Crystals of space group P-4m2 and their minimum direct gaps

Below are 8 crystals of space group P-4m2. We calculated their minimum direct gaps with WC, using GPAW. Before these calculations, the structures were relaxed with a different method, r2SCAN. No calculation is needed for the mean atomic mass. The formula gives it.

```json
[
  {"crystal": "GaAlN2", "minimum direct gap (eV)": 2.86, "mean atomic mass (u)": 31.18},
  {"crystal": "YTaO4", "minimum direct gap (eV)": 2.79, "mean atomic mass (u)": 55.64},
  {"crystal": "AgGaS2", "minimum direct gap (eV)": 0.57, "mean atomic mass (u)": 60.43},
  {"crystal": "Zn2SeS", "minimum direct gap (eV)": 1.49, "mean atomic mass (u)": 60.45},
  {"crystal": "LaTaO4", "minimum direct gap (eV)": 2.62, "mean atomic mass (u)": 63.98},
  {"crystal": "Ga2SbP", "minimum direct gap (eV)": 0.24, "mean atomic mass (u)": 73.05},
  {"crystal": "TaBiO4", "minimum direct gap (eV)": 1.31, "mean atomic mass (u)": 75.65},
  {"crystal": "Al2GaInSb4", "minimum direct gap (eV)": 0.40, "mean atomic mass (u)": 90.69}
]
```

Of all crystals in the table, GaAlN2 has the largest minimum direct gap (2.86 eV). Ga2SbP has the smallest minimum direct gap (0.24 eV). Crystals with a larger minimum direct gap tend to have a lower mean atomic mass. Take LaTaO4 and AgGaS2. The minimum direct gap of LaTaO4 is larger (2.62 eV vs. 0.57 eV), but its mean atomic mass is higher (63.98 u vs. 60.43 u). This goes against the trend.